For 14 crystals that contain phosphorus, the table gives the maximum zone-centre phonon frequency without LO shift, volume per atom, minimum optical phonon frequency and effective electron mass as we calculate them with r2SCAN, using the unnamed plane-wave code.

```
crystal        structure  max. phonon at Γ, no LO shift (cm⁻¹)  volume per atom (Å³)  min. optical phonon at Γ (cm⁻¹)  electron mass (mₑ)
VFeP        half-Heusler                                372.01                  12.4                           306.31               0.456
HfRhP       half-Heusler                                250.91                  17.4                           209.92               0.737
Li2PNO2           Cmc2_1                               1108.82                   9.5                           202.66               0.583
Be2SiSnP4            I-4                                598.17                  18.2                           139.60               0.326
Ga4P3N             P-4m2                                482.13                  17.7                            89.59               0.138
AlGaSbP             Pmm2                                396.55                  24.5                            83.42               0.164
Al2InP3             P3m1                                444.43                  22.2                            68.83               0.347
AlGa2In3P6          P31m                                413.99                  23.0                            68.74               0.162
AlGa2InP4           Amm2                                416.36                  21.6                            67.42               0.206
Cd2Ge2AsP3            C2                                374.34                  23.1                            58.88               0.079
AlGa2P3             P3m1                                471.85                  20.4                            54.21               0.376
Al5InP6             P3m1                                479.34                  21.4                            49.98               0.403
Al3Ga3AsP5          P3m1                                472.01                  20.8                            49.95               0.318
NaSnP             P6_3mc                                323.57                  25.6                            36.75               0.293
```

Sorting the rows by minimum optical phonon frequency shows that the volume per atom mostly drops along the way, so a higher minimum optical phonon frequency tends to mean a smaller volume per atom. AlGaSbP and Al3Ga3AsP5 go against this tendency. The minimum optical phonon frequency of AlGaSbP is higher (83.42 cm⁻¹ against 49.95 cm⁻¹), yet its volume per atom is larger (24.5 Å³ against 20.8 Å³). The volume per atom is largest for NaSnP, at 25.6 Å³, and smallest for Li2PNO2, at 9.5 Å³. Among the crystals that contain aluminium, 7 in all, the mean volume per atom is 22.0 Å³. For the rest it is 17.7 Å³.